This table collects 13 crystals of space group Imma that contain oxygen. Their lattice parameter a and density were calculated with UPET 0.3.1 at the PET-MAD-S 1.6 level. Keep in mind that the mean atomic mass comes from the chemical formula, not from the calculations.

```
crystal   mean atomic mass (u)  a (Å)  density (g/cm³)
Ba2Ta2O7                    68   7.65            7.622
WMoO6                       47   7.45            5.540
ZnCdSnO4                    51   6.17            6.700
Mg2ZrO4                     29   6.06            4.085
Mg2SnO4                     33   6.05            4.759
Mg2HfO4                     42   6.04            5.905
Mg2PtO4                     44   5.94            6.584
SrZrO3                      45   5.82            5.422
SrHfO3                      63   5.79            7.634
SrSnO3                      51   5.72            6.366
SrTiO3                      37   5.52            5.118
SnPbO2                      89   5.50            7.414
LaGaO3                      51   5.48            7.245
```

At the upper end of the density range is SrHfO3, with 7.634 g/cm³. At the lower end is Mg2ZrO4, with 4.085 g/cm³. Looking at mean atomic mass and density side by side, most crystals with a higher mean atomic mass also show a higher density. The trend does not hold for WMoO6 and Mg2PtO4. WMoO6 has a higher mean atomic mass than Mg2PtO4 (47 u and 44 u). Its density of 5.540 g/cm³ is still lower than the 6.584 g/cm³ of Mg2PtO4. Even with heavier atoms, WMoO6 is less dense than Mg2PtO4, since its volume per atom of 14.079 Å³ is larger than the 11.085 Å³ of Mg2PtO4. Take SrTiO3 5.118 g/cm³, SrZrO3 5.422 g/cm³, SrHfO3 7.634 g/cm³: a single element moves down its group from one entry to the next, and the density goes up every time.